**Lattice parameter a, density and formation energy computed for crystals with the half-Heusler structure**

The table lists the lattice parameter a, density and formation energy of 6 crystals with the half-Heusler structure, as calculated with PET-OMAD-S in UPET 0.3.1. Values of the mean atomic mass derive from the formula rather than from the calculations.

<table>
<tr><th>crystal</th><th>a (Å)</th><th>density (g/cm³)</th><th>mean atomic mass (u)</th><th>formation energy (eV/atom)</th></tr>
<tr><td>InCuAu</td><td>6.1774</td><td>10.576</td><td>125.1</td><td>0.04</td></tr>
<tr><td>CaAuP</td><td>6.3544</td><td>6.938</td><td>89.3</td><td>−0.62</td></tr>
<tr><td>CaAuAs</td><td>6.4840</td><td>7.601</td><td>104.0</td><td>−0.71</td></tr>
<tr><td>CaAuBi</td><td>6.8407</td><td>9.255</td><td>148.7</td><td>−0.74</td></tr>
<tr><td>CaAuSb</td><td>6.7036</td><td>7.911</td><td>119.6</td><td>−0.83</td></tr>
<tr><td>CsKS</td><td>7.7263</td><td>2.939</td><td>68.0</td><td>−1.05</td></tr>
</table>

A lattice parameter a of 7.7263 Å is calculated for CsKS, the largest value in the table. The smallest, 6.1774 Å, belongs to InCuAu. A tendency is seen for the formation energy to be lower in crystals whose lattice parameter a is larger. CaAuBi does not follow this tendency. Compared with CaAuSb, it has the larger lattice parameter a (6.8407 Å against 6.7036 Å), but the higher formation energy (−0.74 eV/atom against −0.83 eV/atom). Along CaAuP 6.3544 Å, CaAuAs 6.4840 Å, CaAuSb 6.7036 Å, CaAuBi 6.8407 Å, where only one element changes down a group, the lattice parameter a increases at every step.